This table holds 9 point defects in crystals that contain indium. For each one it gives the maximum gap near the Fermi level, change in volume per atom, maximum atomic spin moment and substitution energy, as calculated with PBE in VASP 6.6.1.

```
crystal   crystal structure                      defect  max. gap near the Fermi level (eV)  change in volume (%)  max. spin moment of an atom (μB)  substitution energy (eV)
VInB2O6                 R-3  Pb-doped, cell of 40 atoms                               0.719                  5.98                               1.6                     3.402
GaInO3             P6_3/mmc  Cd-doped, cell of 30 atoms                               1.129                  3.42                               0.1                     3.649
AlIn3O6                  R3  Zn-doped, cell of 40 atoms                               1.338                  1.60                               0.1                     5.676
Ga3InN4               P-43m  Eu-doped, cell of 32 atoms                               0.549                  1.52                               6.1                    −0.463
Al5InN6                  Cm  Mg-doped, cell of 36 atoms                               2.466                  1.18                               0.1                     2.827
Ga5InN6                  Cm   C-doped, cell of 36 atoms                               0.464                  0.53                               0.3                     3.155
AlInO3                  R32  Cd-doped, cell of 40 atoms                               2.136                  0.45                               0.1                     2.695
GaInCdO4               Imma   N-doped, cell of 28 atoms                               0.315                  0.38                               0.4                     4.865
MgGaInO4                R3m  Li-doped, cell of 28 atoms                               1.806                 −0.02                               0.2                     3.715
```

The maximum atomic spin moment averages 0.4 μB over the 6 crystals that contain oxygen. Over the other crystals it averages 2.2 μB. As a rule, the maximum gap near the Fermi level is smaller where the maximum atomic spin moment is larger. The rule does not always hold. C-doped Ga5InN6 and Pb-doped VInB2O6 are a counterexample. With 1.6 μB against 0.3 μB, Pb-doped VInB2O6 has the larger maximum atomic spin moment. But its maximum gap near the Fermi level is larger: 0.719 eV, against 0.464 eV for C-doped Ga5InN6.